The table below lists the lattice parameter c, mean nearest-neighbour distance and formation energy of 6 crystals of space group P4/mnc, as calculated with MACE-MPA-0 in MACE.

```
crystal,c (Å),mean nearest-neighbour distance (Å),formation energy (eV/atom)
K2SnI6,12.27,3.103,-1.0109
Na2SnCl6,9.07,2.559,-1.4419
Ag2SnCl6,8.14,2.520,-0.8258
Rb2SnCl6,10.60,2.704,-1.6214
K2SnBr6,11.17,2.841,-1.3560
K2SnCl6,10.61,2.660,-1.5949
```

In general, a larger mean nearest-neighbour distance goes along with a larger lattice parameter c in these crystals, with some exceptions. Not every pair fits the tendency. The mean nearest-neighbour distance of Rb2SnCl6 (2.704 Å) is larger than that of K2SnCl6 (2.660 Å), but the lattice parameter c of Rb2SnCl6, 10.60 Å, is smaller than the 10.61 Å found for K2SnCl6. Of the crystals in the table, K2SnI6 has the largest lattice parameter c, at 12.27 Å, and Ag2SnCl6 the smallest lattice parameter c, at 8.14 Å.